### Density, band gap and volume per atom for a set of crystals that contain oxygen

Listed below are 12 crystals that contain oxygen with their density, band gap and volume per atom. These are calculated values, obtained with LDA in Quantum ESPRESSO. I should add that the mean atomic mass comes from the formula, not from the calculations.

```
crystal    structure  density (g/cm³)  band gap (eV)  volume per atom (Å³)  mean atomic mass (u)
KLi4NbO5         P-1            3.531            4.1                 10.25                    22
Li2CuO2         C2/c            3.790            0.0                  9.59                    22
ZrSiO4         P-4m2            5.215            2.1                  9.73                    31
RuSiO4        I4_1md            6.021            0.0                  8.88                    32
SrZrAl2O6     P4/mmm            5.617            1.8                  9.72                    33
Zr2GeSnO8       Immm            6.042            1.9                 11.49                    42
VCd2AsO7          Cm            5.200            2.9                 13.43                    42
InAsO4          Cmcm            5.579            1.7                 12.59                    42
Pb2SeSO6          Pm            7.197            3.0                 14.34                    62
LaTaO4        P2_1/c            8.113            3.5                 13.09                    64
Ba2SO           R-3m            5.342            1.8                 25.08                    81
Hg2O           Pn-3m           10.729            0.0                 21.52                   139
```

There is a general tendency for the volume per atom to be larger where the mean atomic mass is higher. This does not hold for RuSiO4 and KLi4NbO5. The mean atomic mass of RuSiO4 is higher, at 32 u against 22 u, but its volume per atom is smaller, at 8.88 Å³ against 10.25 Å³. In the table, Ba2SO has the largest volume per atom and RuSiO4 the smallest volume per atom, with values of 25.08 Å³ and 8.88 Å³ respectively.

It should be kept in mind that LDA usually yields slightly smaller volumes than measured, and hence slightly high densities.